For each of 7 sheets that contain selenium, the file records the effective electron mass and band gap as calculated with LDA using SIESTA. The crystal structures had been relaxed beforehand with r2SCAN, not with the method used for these calculations.

| crystal | electron mass (mₑ) | band gap (eV) |
|---|---|---|
| Ga2SeS | 0.2 | 2.157 |
| Sb6Te4Se4S | 0.1 | 0.602 |
| Bi6Te4Se4S | 0.1 | 0.838 |
| In6Se5S | 0.2 | 1.438 |
| Ga6Se5S | 0.2 | 1.905 |
| As6Te4Se4S | 0.1 | 0.810 |
| Ga4TeSeS2 | 0.2 | 1.525 |

Ga2SeS has the largest band gap of all entries, at 2.157 eV. At the other end is Sb6Te4Se4S, with 0.602 eV. There is a broad tendency for a larger band gap to go with a larger effective electron mass. The mean band gap is 1.862 eV for the 3 crystals that contain gallium and 0.922 eV for those that do not.